## Values of mean nearest-neighbour distance, Young's modulus, Poisson's ratio and formation energy calculated for crystals that contain vanadium

Calculations with MACE-MPA-0, carried out in MACE 0.3.16, provided the mean nearest-neighbour distance, Young's modulus, Poisson's ratio and formation energy of the 7 crystals that contain vanadium given in the table.

<table>
<tr><th>crystal</th><th>mean nearest-neighbour distance (Å)</th><th>Young's modulus (GPa)</th><th>Poisson's ratio</th><th>formation energy (eV/atom)</th></tr>
<tr><td>V4CN3 (Cmmm)</td><td>2.0224</td><td>277</td><td>0.343</td><td>-0.9061</td></tr>
<tr><td>ZrNbVN3 (I4mm)</td><td>2.1056</td><td>260</td><td>0.343</td><td>-1.2225</td></tr>
<tr><td>TaVN2 (Imm2)</td><td>2.1342</td><td>326</td><td>0.328</td><td>-0.9695</td></tr>
<tr><td>V3C2 (Pnma)</td><td>2.0747</td><td>341</td><td>0.322</td><td>-0.4584</td></tr>
<tr><td>V2Zn3Al3 (C222)</td><td>2.5962</td><td>130</td><td>0.309</td><td>-0.1149</td></tr>
<tr><td>V6NiSi (Pm-3)</td><td>2.3895</td><td>196</td><td>0.301</td><td>-0.2982</td></tr>
<tr><td>VNiAs2 (Pmn2_1)</td><td>2.4141</td><td>151</td><td>0.271</td><td>-0.3630</td></tr>
</table>

The Poisson's ratios and formation energies in the table are broadly anticorrelated: crystals with a higher Poisson's ratio mostly show a lower formation energy. One deviation from the trend is found when V2Zn3Al3 is compared with VNiAs2: with a higher Poisson's ratio (0.309 against 0.271), V2Zn3Al3 nevertheless has a formation energy that is higher (-0.1149 eV/atom against -0.3630 eV/atom). The mean Poisson's ratio amounts to 0.338 for the 3 crystals that contain nitrogen and to 0.301 for all other crystals in the table.